**Change in volume per atom, maximum atomic spin moment, distance to the site's neighbours and maximum gap near the Fermi level across point defects in crystals that contain oxygen**

This table holds change in volume per atom, maximum atomic spin moment, distance to the site's neighbours and maximum gap near the Fermi level for 13 point defects in crystals that contain oxygen, all calculated in VASP 6.6.1 at the PBEsol level.

\begin{tabular}{lrrrrrr}
\hline
crystal & crystal structure & defect & change in volume (\%) & max. spin moment of an atom (μB) & mean distance to neighbours (Å) & max. gap near the Fermi level (eV) \\
\hline
MgCdS2O8 & Amm2 & 12.5\% N & -1.3 & 0.515 & 1.571 & 2.268 \\
SiO2 & P1 & 6.25\% N & 0.8 & 0.524 & 1.688 & 4.109 \\
NaReO4 & I4\_1/a & 12.5\% N & 0.3 & 0.452 & 1.795 & 2.068 \\
AlGaO3 & Cm & 16.7\% N & 2.4 & 0.548 & 1.905 & 2.266 \\
Al2O3 & C2/m & 5.56\% F & 1.5 & 0.091 & 1.938 & 3.160 \\
SiGeN2O & Cm & Sb-doped, cell of 30 atoms & 4.0 & 0.211 & 2.042 & 1.465 \\
Sr2ZrTiO6 & I4/m & 8.33\% N & 1.1 & 0.458 & 2.058 & 1.449 \\
NaLiNb2O6 & R3 & 8.33\% N & 1.8 & 0.482 & 2.174 & 1.698 \\
Al3InO6 & R3 & Ce-doped, cell of 40 atoms & 6.0 & 0.732 & 2.249 & 2.982 \\
Al3GaO6 & R3 & Ce-doped, cell of 40 atoms & 4.3 & 0.880 & 2.317 & 3.913 \\
BaLi2MgAsPO8 & P3 & 16.7\% Hg & 4.3 & 0.357 & 2.402 & 2.224 \\
LuH3O3 & P6\_3 & Zr-doped, cell of 28 atoms & -0.8 & 0.044 & 2.464 & 2.594 \\
La2AlGaO6 & I4/m & Zr-doped, cell of 40 atoms & -1.3 & 0.501 & 2.636 & 3.054 \\
\hline
\end{tabular}

The table gives no clear connection between change in volume per atom and distance to the site's neighbours. Distance to the site's neighbours ranges from 1.571 Å for MgCdS2O8 with 12.5% N to 2.636 Å for Zr-doped La2AlGaO6.